## Volume per atom and density of crystals that contain tungsten

For 13 crystals that contain tungsten, the volume per atom and density were obtained from PET-OMAD-S calculations carried out in UPET, and the results are compiled below. Mean atomic masses were obtained from the formulae rather than from the calculations.

```
crystal     structure  mean atomic mass (u)  volume per atom (Å³)  density (g/cm³)
TaW14Mo         I-42m                 178.2                 16.03            18.45
NbW          I4_1/amd                 138.4                 16.51            13.92
Na2WO4         spinel                  42.0                 13.60             5.12
AlWPC            P3m1                  63.5                 15.25             6.91
HfWO5              Cm                  63.2                 14.10             7.44
Ta2W2Si3Ge       Pmm2                 110.8                 15.32            12.01
Al2W2SO7         Imm2                  47.1                 11.08             7.07
Ta3Cr3W2N4       P4mm                  93.5                 11.11            13.98
NbW3           P4/mmm                 161.1                 16.10            16.62
WSi         CsCl type                 106.0                 13.94            12.62
CoWSi            Amm2                  90.3                 12.04            12.46
WMo2            P-3m1                 125.2                 15.46            13.45
Hf3W3Sb2          R32                 166.3                 18.29            15.10
```

- A larger volume per atom is generally accompanied by a higher mean atomic mass, although the trend is not strict.
- One counterexample is found in HfWO5, whose volume per atom is larger than that of Ta3Cr3W2N4 (14.10 Å³ against 11.11 Å³) while its mean atomic mass is lower (63.2 u against 93.5 u).
- A further exception was found for NbW and TaW14Mo. The larger volume per atom was obtained for NbW (16.51 Å³ against 16.03 Å³), yet its mean atomic mass (138.4 u) is lower than that of TaW14Mo (178.2 u).